Below are 9 crystals that contain magnesium. Their band gap and mean nearest-neighbour distance were computed at the optB88-vdW level with SIESTA 5.4.2. The calculations do not produce the mean atomic mass. That value is fixed by the composition of each crystal.

```
crystal            band gap (eV)  mean nearest-neighbour distance (Å)  mean atomic mass (u)
MgPb3 (P-6m2)               0.00                                3.324                 161.5
LuMg (CsCl type)            0.00                                3.191                  99.6
MgCdTe2 (R3m)               1.25                                2.828                  98.0
Mg4SiGe (P4/mmm)            0.34                                2.772                  33.0
MgInNi2 (Heusler)           0.00                                2.671                  64.1
MgZnO2 (P-6m2)              1.33                                2.026                  30.4
Mg2Zn3O5 (Imm2)             1.60                                1.991                  32.5
Mg2SiO4 (spinel)            4.78                                1.803                  20.1
MgCN2 (R-3m)                3.53                                1.493                  16.1
```

- Consider only the 3 crystals that contain oxygen. Their mean band gap comes to 2.57 eV. The remaining crystals give a mean of 0.85 eV.
- Compare any two crystals in the table. In most cases, the one with the higher mean atomic mass has the smaller band gap.
- An example against the trend is MgCdTe2 compared with Mg4SiGe. With 98.0 u against 33.0 u, MgCdTe2 has the higher mean atomic mass. Its band gap, however, is larger: 1.25 eV against 0.34 eV.